The table below holds 11 crystals that contain tellurium. Its columns give the volume per atom, longitudinal speed of sound and Debye temperature. The values come from calculations with PET-OMat-S in UPET. The mean atomic mass is not a calculated result. It follows directly from the formula.

```
crystal	mean atomic mass (u)	volume per atom (Å³)	longitudinal speed of sound (km/s)	elastic Debye temperature (K)
ZnCdHg2Te4 (I-42m)	136	34.797	2.92	155.9
GaInAg2Te4 (Aem2)	114	33.622	3.07	155.6
CrCdTe2 (R3m)	105	33.169	3.05	130.8
HgPbTe2 (P4/mmm)	166	32.543	2.71	141.3
Zn2HgTe2Se (I-4m2)	111	29.724	3.32	191.6
ZnTe (R3m)	96	29.562	3.54	207.7
Mg4Te2SeS (P3m1)	58	29.476	4.20	221.2
Li4Al2Ga2Te5Se3 (P1)	69	27.945	3.50	210.8
Mg5Hg2TeS6 (R3m)	60	25.628	4.30	238.3
PdTe2 (CdI2 type)	121	25.355	3.40	210.0
Zn5TeS4 (I-4m2)	58	21.916	4.77	304.9
```

The Debye temperature is highest for Zn5TeS4 (304.9 K). It is lowest for CrCdTe2 (130.8 K). The longitudinal speed of sound and the Debye temperature tend to go together. A higher longitudinal speed of sound mostly comes with a higher Debye temperature. GaInAg2Te4 and ZnCdHg2Te4 do not fit the tendency. GaInAg2Te4 has a higher longitudinal speed of sound (3.07 km/s, against 2.92 km/s for ZnCdHg2Te4). Its Debye temperature is lower all the same (155.6 K, against 155.9 K).